For 13 crystals that contain oxygen, we worked out the band gap and volume per atom. The method was PBEsol, and the program was Quantum ESPRESSO. The table shows the values.

\begin{tabular}{lrrr}
\hline
crystal & structure & band gap (eV) & volume per atom (Å³) \\
\hline
TlO & I4/mmm & 0.00 & 20.2 \\
LiWO3 & cubic perovskite & 0.00 & 11.6 \\
Mn2CdGeO6 & P-3m1 & 0.00 & 11.1 \\
Li2CoGeO4 & P2/m & 0.00 & 8.8 \\
V2CdSnO6 & R3 & 0.00 & 12.1 \\
Na3S2O & P3 & 1.05 & 19.1 \\
Ti3SiO8 & Cmmm & 1.56 & 9.7 \\
AlInO3 & R3c & 2.43 & 10.2 \\
HfSi2GeO8 & P-1 & 2.76 & 9.2 \\
GeO2 & Fd-3m & 2.82 & 20.9 \\
Li2AlGaO4 & P-3m1 & 3.16 & 10.3 \\
MgZrTiO5 & Cmc2\_1 & 3.31 & 12.3 \\
Li2HClO & Pnma & 5.20 & 14.5 \\
\hline
\end{tabular}

V2CdSnO6 and MgZrTiO5 have almost the same volume per atom, 12.1 Å³ and 12.3 Å³. But their band gap is clearly different: 0.00 eV for V2CdSnO6 and 3.31 eV for MgZrTiO5. In this table, the volume per atom and the band gap do not seem to be related.

We cannot tell from these calculations whether every crystal here can be made. Some are only on paper.